**Crystals with the Heusler structure: Fermi velocity and density of states near the Fermi level**

For 13 crystals with the Heusler structure, the Fermi velocity and density of states near the Fermi level given below were calculated at the r2SCAN level using VASP. The structures used here are those obtained from an earlier relaxation with PBE. The mean atomic mass requires no calculation beyond the formula and is given for reference.

```
crystal  mean Fermi velocity (×10⁵ m/s)  mean atomic mass (u)  DOS within 0.2 eV of the Fermi level (states/eV per atom)
Ba2NdIn                             1.2                   133                                                        2.0
TiRe2Mo                             4.3                   129                                                        0.3
Hf2TiMo                             3.3                   125                                                        1.8
VOs2Si                              2.5                   115                                                        0.5
Sr2NdIn                             0.5                   109                                                        3.9
Ni2WSb                              3.4                   106                                                        0.7
ScZn2Au                             6.9                    93                                                        0.3
Ca2NdIn                             0.5                    85                                                        3.6
AlFe2W                              1.9                    81                                                        0.7
FeRu2Si                             4.1                    72                                                        0.5
LiCrRu2                             3.7                    65                                                        0.8
TiCr2Mo                             4.2                    62                                                        1.0
Mg2ZnPd                            11.7                    55                                                        0.3
```

In general, the density of states near the Fermi level is lower where the Fermi velocity is higher, although the trend is not strict. The tendency does not hold for TiCr2Mo and VOs2Si. Although TiCr2Mo has a higher Fermi velocity (4.2 ×10⁵ m/s, against 2.5 ×10⁵ m/s for VOs2Si), its density of states near the Fermi level of 1.0 states/eV per atom is higher than the 0.5 states/eV per atom of VOs2Si.